On the elastic constant C12 and maximum zone-centre phonon frequency without LO shift of crystals with the zinc-blende structure that contain tellurium

For 6 crystals with the zinc-blende structure that contain tellurium, the table gives the elastic constant C12 and maximum zone-centre phonon frequency without LO shift. The values come from calculations with PET-OMAD-S, carried out in UPET.

\begin{tabular}{lrr}
\hline
crystal & C12 (GPa) & max. phonon at Γ, no LO shift (cm⁻¹) \\
\hline
ZnTe & 39 & 184 \\
BeTe & 40 & 468 \\
MgTe & 37 & 236 \\
CdTe & 35 & 144 \\
HgTe & 35 & 109 \\
PbTe & 35 & 105 \\
\hline
\end{tabular}

Crystals with a higher maximum zone-centre phonon frequency without LO shift tend to have a higher elastic constant C12 as well. MgTe and ZnTe form an exception. The maximum zone-centre phonon frequency without LO shift of MgTe (236 cm⁻¹) is higher than that of ZnTe (184 cm⁻¹). Even so, the elastic constant C12 of MgTe (37 GPa) is lower than that of ZnTe (39 GPa).